Calculated volume per atom, formation energy and lattice parameter c of 8 crystals of space group C2 that contain bismuth are collected in the table. All values were obtained with PBEsol in the unnamed code.

```
crystal,volume per atom (Å³),formation energy (eV/atom),c (Å)
Li2In4Bi2SeS3,27.345,-0.5062,6.1853
Li2In4Bi2Se3S,28.705,-0.4899,6.2484
AgAuSn6Bi2,25.988,-0.0359,6.5842
CuAuSn6Bi2,25.177,-0.0316,6.4857
AuPtSn6Bi2,25.293,-0.1780,6.5129
AuPdSn6Bi2,25.248,-0.1686,6.5170
Sc2BiSbS4,23.427,-1.2531,6.2716
NiAuSn6Bi2,24.632,-0.0970,6.4656
```

The volume per atom spans from 23.427 Å³ for Sc2BiSbS4 to 28.705 Å³ for Li2In4Bi2Se3S. No systematic trend connects the volume per atom with the lattice parameter c in the table.